# Calculated lattice parameter b, density of states near the Fermi level and lattice parameter c for crystals of space group F222 that contain silicon

We calculated the lattice parameter b, density of states near the Fermi level and lattice parameter c of 8 crystals of space group F222 that contain silicon with PBEsol. The calculations were run in SIESTA, and the results are collected in the table below.

\begin{tabular}{lrrr}
\hline
crystal & b (Å) & DOS within 0.2 eV of the Fermi level (states/eV per atom) & c (Å) \\
\hline
ZrTiSi2Ge2 & 8.59 & 0.4 & 8.886 \\
TiNiSi2Ge2 & 7.99 & 0.6 & 8.802 \\
ZrNiSi2Ge2 & 8.12 & 0.6 & 9.120 \\
VNiSi2Ge2 & 7.87 & 0.8 & 9.018 \\
ZrTiSi4 & 8.42 & 0.3 & 8.747 \\
ScNbSi4 & 8.39 & 0.4 & 8.764 \\
NbNiSi2Ge2 & 8.09 & 0.6 & 9.192 \\
HfNiSi2Ge2 & 8.09 & 0.6 & 9.067 \\
\hline
\end{tabular}

The largest lattice parameter b in the table belongs to ZrTiSi2Ge2 (8.59 Å). The smallest lattice parameter b belongs to VNiSi2Ge2 (7.87 Å). Broadly, the density of states near the Fermi level moves against the lattice parameter b: a larger lattice parameter b mostly goes with a lower density of states near the Fermi level. One exception is ZrTiSi2Ge2. Its lattice parameter b is larger than that of ZrTiSi4 (8.59 Å against 8.42 Å), yet its density of states near the Fermi level is higher (0.4 states/eV per atom against 0.3 states/eV per atom). Consider TiNiSi2Ge2 7.99 Å, ZrNiSi2Ge2 8.12 Å, HfNiSi2Ge2 8.09 Å. One element moves down its group while the rest stay the same, yet the lattice parameter b goes up at some steps and down at others.